### Crystals of three elements: calculated electronic permittivity and density

We calculated the electronic permittivity and density of 11 crystals of three elements with r2SCAN in the unnamed code. The results are collected in the table below.

```
crystal	structure	electronic relative permittivity	density (g/cm³)
GaInO3	P6_3/mmc	4.09	6.7
ThSn2O6	P-31m	3.93	7.5
LaY3O6	Cm	4.22	5.8
ZrSiO4	I4_1/amd	3.88	4.6
TiGeO4	I-4m2	4.86	4.7
AgGaS2	I-42d	6.24	4.7
Ba2HfO4	I4/mmm	4.07	7.3
TiZnN2	P3m1	10.74	5.5
Li2BrCl	P3m1	2.53	2.4
Be4Se3O	P-43m	5.49	4.2
TaBO4	I4_1/amd	4.78	8.0
```

Of all crystals in the table, TaBO4 has the highest density and Li2BrCl the lowest. The density does not follow the electronic permittivity in any clear way for these crystals. For ThSn2O6 and ZrSiO4, the electronic permittivity is 3.93 and 3.88, respectively, which is nearly the same. The density is 7.5 g/cm³ and 4.6 g/cm³, which is clearly different.